Densities for a set of crystals that contain nitrogen

The densities given here for 13 crystals that contain nitrogen came from PBE calculations run in VASP. The mean atomic mass was worked out from the formula and was not part of the computed results.

```
crystal  structure  mean atomic mass (u)  density (g/cm³)
La3AlN4         Pm                 62.47              5.5
TiB2N3        R-3m                 18.58              3.3
B3As2N       I-4m2                 32.71              4.9
HfAl3N       Pm-3m                 54.69              6.2
AlN2        I4/mcm                 18.33              3.8
YAl2N3      Cmc2_1                 30.82              4.0
Al2BN3        P3m1                 17.80              3.2
VAl2N3       P-3m1                 24.49              4.8
Be4InN      P4/mmm                 27.48              4.2
Mg3TiN       Pm-3m                 26.96              2.7
ScGa3N2       P3m1                 47.02              5.0
HfTaN3         R-3                 80.29             10.9
ScGa2N3     Cmc2_1                 37.74              5.0
```

In most pairs of crystals, the one with the higher mean atomic mass also had the higher density. An example that did not follow was Mg3TiN against AlN2. The mean atomic mass was 26.96 u for Mg3TiN and 18.33 u for AlN2, yet the density of Mg3TiN (2.7 g/cm³) was lower than that of AlN2 (3.8 g/cm³). Since density is the mean atomic mass divided by the volume per atom, Mg3TiN can be less dense than AlN2 despite its heavier atoms. Its atoms take up more room: 16.6 Å³ against 8.1 Å³. YAl2N3 compared with VAl2N3 is an exception too. Although the mean atomic mass of YAl2N3 is higher (30.82 u against 24.49 u), its density is lower: 4.0 g/cm³ against 4.8 g/cm³. The lower density of YAl2N3 comes entirely from the space its atoms occupy. Its volume per atom is 12.6 Å³, compared with 8.5 Å³ for VAl2N3, and this more than offsets its heavier atoms.